# Films that contain nickel: calculated density of states near the Fermi level, net spin moment per atom and work function

The values in this table were calculated, not taken from elsewhere: density of states near the Fermi level, net spin moment per atom and work function for 8 films that contain nickel, from vdW-DF-C09 runs in SIESTA. The geometries came from an earlier relaxation with PBEsol.

<table>
<tr><th>crystal</th><th>crystal structure</th><th>film</th><th>DOS within 0.2 eV of the Fermi level (states/eV per atom)</th><th>net moment per atom (μB)</th><th>work function (eV)</th></tr>
<tr><td>Mn2NiPd(110)</td><td>P4/mmm</td><td>6.1 Å</td><td>0.628</td><td>2.21</td><td>4.467</td></tr>
<tr><td>MnGaNi2(100)</td><td>I4/mmm</td><td>7.5 Å</td><td>0.754</td><td>1.03</td><td>4.349</td></tr>
<tr><td>FeNi(001)</td><td>C2/m</td><td>8.5 Å</td><td>0.896</td><td>1.70</td><td>3.944</td></tr>
<tr><td>NiCu(100)</td><td>C2/m</td><td>16.2 Å</td><td>1.119</td><td>0.12</td><td>5.168</td></tr>
<tr><td>NiAu(001)</td><td>C2/m</td><td>12.9 Å</td><td>1.279</td><td>0.21</td><td>5.045</td></tr>
<tr><td>Ni3CuPd2(100)</td><td>–</td><td>13 Å, Cu at the surface</td><td>1.466</td><td>0.43</td><td>4.791</td></tr>
<tr><td>NiPt(110)</td><td>P4/mmm</td><td>11.4 Å</td><td>1.567</td><td>0.53</td><td>5.184</td></tr>
<tr><td>NiPd(100)</td><td>–</td><td>13 Å, Pd at the surface</td><td>1.624</td><td>0.55</td><td>5.111</td></tr>
</table>

There was a general tendency for a larger work function to go with a smaller net spin moment per atom. One exception was NiPt(110): its work function was larger than that of NiAu(001) (5.184 eV against 5.045 eV), yet its net spin moment per atom was larger (0.53 μB against 0.21 μB).